So we have 8 crystals that contain lead. For each, the table shows the elastic constant C13 and formation energy, calculated with MACE-MPA-0. The code was MACE 0.3.16.

<table>
<tr><th>crystal</th><th>C13 (GPa)</th><th>formation energy (eV/atom)</th></tr>
<tr><td>RbPb2AsBr2 (P-6m2)</td><td>15.92</td><td>-0.8928</td></tr>
<tr><td>SrMnPbBi (I4/mmm)</td><td>20.39</td><td>-0.1743</td></tr>
<tr><td>Ge5Sn4Pb (R3m)</td><td>28.60</td><td>0.1003</td></tr>
<tr><td>AgAuPb4 (I422)</td><td>37.66</td><td>-0.0351</td></tr>
<tr><td>HgPbSe2 (R-3m)</td><td>39.69</td><td>-0.2979</td></tr>
<tr><td>Ba3HfPb2O9 (P4/mmm)</td><td>65.63</td><td>-2.3891</td></tr>
<tr><td>Ba3Hf2PbO9 (P4/mmm)</td><td>74.12</td><td>-2.9581</td></tr>
<tr><td>HgRu4Pb (P-6m2)</td><td>109.70</td><td>0.7364</td></tr>
</table>

The elastic constant C13 runs from 15.92 GPa for RbPb2AsBr2 up to 109.70 GPa for HgRu4Pb. In this set of crystals, the elastic constant C13 and the formation energy don't show a clear connection.